For 11 crystals of space group P4/mmm, the density, formation energy and mean nearest-neighbour distance were calculated with MACE-MPA-0, using MACE, and the results are collected in the following table.

| crystal | density (g/cm³) | formation energy (eV/atom) | mean nearest-neighbour distance (Å) |
|---|---|---|---|
| K2HgSnBr6 | 3.882 | -1.18 | 3.0600 |
| NaBiS2 | 5.246 | -0.67 | 2.7827 |
| TiAl2Cu | 4.704 | -0.38 | 2.7180 |
| ZnPd5Se | 9.959 | -0.31 | 2.6197 |
| Al2CoIr | 9.982 | -0.77 | 2.5202 |
| MnFeCo2 | 8.095 | -0.04 | 2.4690 |
| BaSrTa2O6 | 8.249 | -3.00 | 2.2083 |
| ZrTiPb2O6 | 7.875 | -2.47 | 2.1774 |
| CsYTi2O6 | 5.518 | -2.98 | 2.1187 |
| SrTi3O6 | 4.557 | -2.83 | 2.1024 |
| Sc2AlRuO6 | 4.741 | -2.25 | 1.9845 |

When the formation energy is compared with the density, no consistent pattern is found for these crystals.